## Calculated values of band gaps for crystals that contain oxygen

The following table gives the band gaps for 8 crystals that contain oxygen. These values come from HSE06+D3(BJ) calculations carried out in the unnamed code. Structural relaxation had been carried out with LDA before the present calculations. No calculation enters the mean atomic mass, which is fixed by the chemical formula.

```json
[
  {"crystal": "InAgO2 (P3m1)", "band gap (eV)": 0.0, "mean atomic mass (u)": 63.7},
  {"crystal": "ZrHfO4 (P-4m2)", "band gap (eV)": 5.9, "mean atomic mass (u)": 55.6},
  {"crystal": "LuNbSiGeO8 (I-4m2)", "band gap (eV)": 4.7, "mean atomic mass (u)": 41.4},
  {"crystal": "LaNbSiGeO8 (I-4m2)", "band gap (eV)": 4.1, "mean atomic mass (u)": 38.4},
  {"crystal": "ScNbSiGeO8 (I-4m2)", "band gap (eV)": 4.9, "mean atomic mass (u)": 30.5},
  {"crystal": "NbAlSiGeO8 (I-4m2)", "band gap (eV)": 5.1, "mean atomic mass (u)": 29.0},
  {"crystal": "MgZnAl4O8 (F-43m)", "band gap (eV)": 6.7, "mean atomic mass (u)": 23.3},
  {"crystal": "MgAl2O4 (spinel)", "band gap (eV)": 7.4, "mean atomic mass (u)": 20.3}
]
```

The mean atomic mass mostly decreases as the band gap increases. The trend does not hold for ZrHfO4 and LaNbSiGeO8. Although the band gap of ZrHfO4 is larger (5.9 eV compared with 4.1 eV), its mean atomic mass is higher, at 55.6 u against 38.4 u. For the 3 crystals that contain aluminium, the mean band gap is 6.4 eV. The remaining crystals average 3.9 eV. The largest band gap in the set belongs to MgAl2O4, at 7.4 eV, while InAgO2 has the smallest band gap, at 0.0 eV.